The table lists 9 crystals that contain gold together with their elastic constant C11 and minimum optical phonon frequency. All values were calculated with PET-OMAD-S in UPET.

```
crystal                C11 (GPa)  min. optical phonon at Γ (cm⁻¹)
Zr4AuP (P4/mcc)           154.68                             57.5
NbAu3Se4 (P-43m)           68.95                             31.3
Cu2AuPdSn2 (I4mm)         143.76                             49.8
CuAu2Sn3 (R-3c)           111.40                             50.6
Al4AuPd (R-3m)            164.63                             76.3
ScAuO2 (R-3m)             205.09                            103.7
LiAu2 (CdI2 type)         189.70                             18.0
InAgAu (half-Heusler)      76.19                            106.7
LaAu3 (P4/mmm)            107.94                            −37.3
```

Plotting the minimum optical phonon frequency against the elastic constant C11 would give a scattered picture. In this table the two show no clear connection. Of all the crystals, ScAuO2 has the highest elastic constant C11, with 205.09 GPa. At the other end stands NbAu3Se4, with 68.95 GPa.

Look at the signs of the phonon frequencies in the table. A negative value marks an imaginary frequency. Such a frequency tells us that this form of the structure is not stable.